# Table of density of states near the Fermi level, net spin moment per atom and mean nearest-neighbour distance for crystals that contain gallium

The following table gives the density of states near the Fermi level, net spin moment per atom and mean nearest-neighbour distance of 10 crystals that contain gallium. The values are results of PBE calculations carried out in VASP 6.6.1. Unlike the other quantities, the mean atomic mass requires no calculation beyond the formula.

| crystal | structure | mean atomic mass (u) | DOS within 0.2 eV of the Fermi level (states/eV per atom) | net moment per atom (μB) | mean nearest-neighbour distance (Å) |
|---|---|---|---|---|---|
| V2GaIn2Sb5 | Imm2 | 101.00 | 0.37 | 0.400 | 2.72 |
| GaCuO2 | P3m1 | 41.32 | 0.41 | 0.047 | 1.93 |
| TiAlGa2P4 | Pm | 42.27 | 0.42 | 0.073 | 2.39 |
| MnGaPtOs | F-43m | 127.49 | 0.62 | 1.004 | 2.65 |
| GaCo | CsCl type | 64.33 | 0.63 | 0.013 | 2.50 |
| Ga3Ru5 | Cmmm | 89.31 | 0.68 | 0.260 | 2.61 |
| GaFe2P | P2_1 | 53.10 | 0.77 | 0.513 | 2.26 |
| GaCo4Bi | P-6m2 | 85.74 | 1.62 | 0.591 | 2.42 |
| SmGa3Ag | I-4m2 | 93.48 | 1.81 | 1.165 | 2.71 |
| V3Ga | Pm-3n | 55.64 | 1.81 | 0.169 | 2.46 |

On the whole, the mean atomic mass is higher where the net spin moment per atom is larger. TiAlGa2P4 and GaCo do not fit the pattern. With 0.073 μB, TiAlGa2P4 has a larger net spin moment per atom than GaCo with 0.013 μB, yet the mean atomic mass of TiAlGa2P4 (42.27 u) is lower than that of GaCo (64.33 u). Of the crystals in the table, SmGa3Ag has the largest net spin moment per atom, at 1.165 μB, and GaCo the smallest, at 0.013 μB.